The table lists densities of states near the Fermi level for 17 crystals that contain hafnium, calculated with LDA in GPAW 26.7.0. The crystal structures had been relaxed with PBEsol before these calculations. The mean atomic mass needs no calculation, since the formula already fixes it.

| crystal | mean atomic mass (u) | DOS within 0.2 eV of the Fermi level (states/eV per atom) |
|---|---|---|
| HfCo3 (Cu3Au type) | 89 | 1.53 |
| HfTa3 (Cmmm) | 180 | 1.48 |
| Zr3Hf2Ga (P-6m2) | 117 | 0.89 |
| Zr3Hf2Pb (P-6m2) | 140 | 0.77 |
| SrHfFe4Ge4 (C2/m) | 78 | 0.71 |
| HfWS4 (Cmmm) | 82 | 0.66 |
| HfFeGe (P-62m) | 102 | 0.58 |
| HfTaSiC (R3m) | 100 | 0.57 |
| HfCoIrSi2 (Cmme) | 97 | 0.49 |
| ZrHfSi2 (Pmmm) | 81 | 0.45 |
| ZrHfWN3 (P3m1) | 83 | 0.42 |
| HfNi2PtSi4 (Pm) | 75 | 0.41 |
| HfTiN2 (P4/mmm) | 64 | 0.39 |
| Hf2VCN2 (P3m1) | 75 | 0.39 |
| Hf2AsP (P6_3/mmc) | 116 | 0.23 |
| Sr2HfNbO6 (P4/mmm) | 54 | 0.21 |
| HfSiS4 (Cmmm) | 56 | 0.14 |

Of all entries, HfCo3 has the highest density of states near the Fermi level (1.53 states/eV per atom) and HfSiS4 the lowest density of states near the Fermi level (0.14 states/eV per atom). There is a tendency for the density of states near the Fermi level to be higher in crystals whose mean atomic mass is higher. The tendency does not hold for Hf2AsP and SrHfFe4Ge4. The mean atomic mass of Hf2AsP is higher, at 116 u against 78 u, but its density of states near the Fermi level is lower: 0.23 states/eV per atom against 0.71 states/eV per atom. A close match in mean atomic mass does not mean a close density of states near the Fermi level: Zr3Hf2Ga (117 u, 0.89 states/eV per atom) and Hf2AsP (116 u, 0.23 states/eV per atom) show this.